Distance to the site's neighbours and gap between filled and empty levels for point defects in crystals that contain oxygen

Calculations with HSE06 in the unnamed code supplied the distance to the site's neighbours and gap between filled and empty levels shown here for 12 point defects in crystals that contain oxygen.

| crystal | crystal structure | defect | mean distance to neighbours (Å) | gap between filled and empty levels (eV) |
|---|---|---|---|---|
| Ta2O5 | Cmmm | 5% Se | 2.662 | 2.6 |
| Y2O3 | Ia-3 | H-doped, cell of 40 atoms | 2.358 | 1.4 |
| In2Si2O7 | Fd-3m | Ge-doped, cell of 44 atoms | 1.878 | 3.7 |
| LiTaO3 | R3c | 7.14% Te | 2.035 | 1.2 |
| TiZnO3 | R-3 | 25% Cd | 2.285 | 4.8 |
| LiNbO3 | R3c | 7.14% Te | 2.040 | 1.0 |
| SrO2 | Cmcm | 6.25% Ba | 2.639 | 4.4 |
| MgO | rock salt | 12.5% Nb | 2.217 | 1.3 |
| Si2N2O | Cmc2_1 | 25% Ru | 1.910 | 2.4 |
| BaTiO3 | Amm2 | Y-doped, cell of 40 atoms | 2.742 | 0.0 |
| SnO2 | P4_2/mnm | Se-doped, cell of 24 atoms | 2.448 | 1.5 |
| BaZn2O3 | Immm | 10% In | 2.150 | 0.0 |

Here, distance to the site's neighbours and gap between filled and empty levels show no consistent connection.